Exercise: change in volume per atom, distance to the site's neighbours and density of states near the Fermi level for point defects in crystals that contain copper

The table holds calculated change in volume per atom, distance to the site's neighbours and density of states near the Fermi level for 9 point defects in crystals that contain copper. The method was PBEsol, and the program was VASP.

```
crystal    crystal structure                      defect  change in volume (%)  mean distance to neighbours (Å)  DOS within 0.4 eV of the Fermi level (states/eV per atom)
Al2CuIr               P4/mmm                      25% Zn                 -0.34                             2.59                                                        0.3
MnCu2SnS4              I-42m                      25% Pd                  0.47                             2.36                                                        0.3
MgCuBi          half-Heusler  Ge-doped, cell of 24 atoms                 -2.86                             2.57                                                        0.2
ZnCuO2                  P3m1   P-doped, cell of 36 atoms                  2.51                             2.21                                                        0.6
RbCu4S3               P4/mmm   P-doped, cell of 32 atoms                 -0.02                             2.32                                                        0.4
Li6AlCu                P-6m2                    16.7% Ag                 -5.34                             2.78                                                        0.3
Ga2Cu                 P4/mmm                    12.5% Al                 -0.06                             2.66                                                        0.3
Cu3Se2               P-42_1m  Zn-doped, cell of 30 atoms                  0.91                             2.55                                                        0.5
Cu4SbAs                 P4mm  Si-doped, cell of 24 atoms                 -0.93                             2.56                                                        0.3
```

As a rule, the change in volume per atom is smaller in the crystals whose distance to the site's neighbours is larger. The rule is not strict. Compare Ga2Cu with 12.5% Al and Ge-doped MgCuBi. The distance to the site's neighbours is larger for Ga2Cu with 12.5% Al, 2.66 Å against 2.57 Å. Still, the change in volume per atom of Ga2Cu with 12.5% Al is larger, -0.06 % against -2.86 %.

Zn-doped Cu3Se2 and P-doped RbCu4S3 give a second exception. Zn-doped Cu3Se2 has the larger distance to the site's neighbours, 2.55 Å against 2.32 Å. Yet its change in volume per atom is larger, at 0.91 % against -0.02 % for P-doped RbCu4S3. A similar distance to the site's neighbours does not mean a similar change in volume per atom. Ge-doped MgCuBi and Zn-doped Cu3Se2 show this. Their distance to the site's neighbours values are 2.57 Å and 2.55 Å. Their change in volume per atom values are -2.86 % and 0.91 %.